## Computed distance to the site's neighbours and substitution energy of point defects in crystals that contain selenium

For 10 point defects in crystals that contain selenium I ran PBEsol calculations in the unnamed plane-wave code. The table gives the resulting distance to the site's neighbours and substitution energy.

| crystal | crystal structure | defect | mean distance to neighbours (Å) | substitution energy (eV) |
|---|---|---|---|---|
| GeSb2Se4 | – | As-doped, sheet, cell of 28 atoms | 2.5514 | 1.13 |
| GeAsSe | – | Al-doped, sheet, cell of 24 atoms | 2.4442 | 0.09 |
| Sn4Pb2Se3S3 | Pm | Bi-doped, cell of 24 atoms | 3.0585 | 1.75 |
| Cu3SbSe4 | I-42m | Sn-doped, cell of 32 atoms | 2.5899 | -0.90 |
| Ag2HgSnTe2Se2 | Fmm2 | Bi-doped, cell of 32 atoms | 2.8843 | 0.44 |
| Cd2SeS | P-4m2 | P-doped, cell of 32 atoms | 2.4780 | 2.10 |
| InCuSe2 | I-42d | Ag-doped, cell of 40 atoms | 2.5854 | 0.20 |
| Zn2Cd2SeS3 | R3m | In-doped, cell of 32 atoms | 2.5374 | 1.00 |
| In2SeS2 | I4_1md | Po-doped, cell of 40 atoms | 2.8795 | 0.85 |
| WTeSe | – | P-doped, sheet, cell of 36 atoms | 2.3894 | 1.31 |

I find no clear relation between the substitution energy and the distance to the site's neighbours in this table. 4 crystals contain sulfur. Their substitution energy averages 1.43 eV, against 0.38 eV for the remaining ones.

The defects are neutral, and their energies are for atoms exchanged with the pure elements.